**Data for crystals that contain oxygen: calculated effective electron mass and band gap**

Listed here are 9 crystals that contain oxygen with their effective electron mass and band gap. These are calculated values, obtained with PBEsol in SIESTA, not measurements.

| crystal | electron mass (mₑ) | band gap (eV) |
|---|---|---|
| La2LuScO6 (P-6m2) | 1.00 | 3.14 |
| NaRhO2 (R-3m) | 0.84 | 1.17 |
| ZrHf2TiO8 (P2) | 0.82 | 2.99 |
| Zr3HfO8 (P-4m2) | 0.81 | 3.98 |
| Li2TaNbO6 (R-3) | 0.59 | 2.75 |
| HfSi2O6 (C222) | 0.54 | 5.00 |
| La2SiGeO7 (Cm) | 0.53 | 4.16 |
| La2AlBO6 (P4/mmm) | 0.47 | 2.86 |
| SiGe3O8 (R-3) | 0.20 | 1.47 |

No clear connection between the effective electron mass and the band gap can be seen in these data.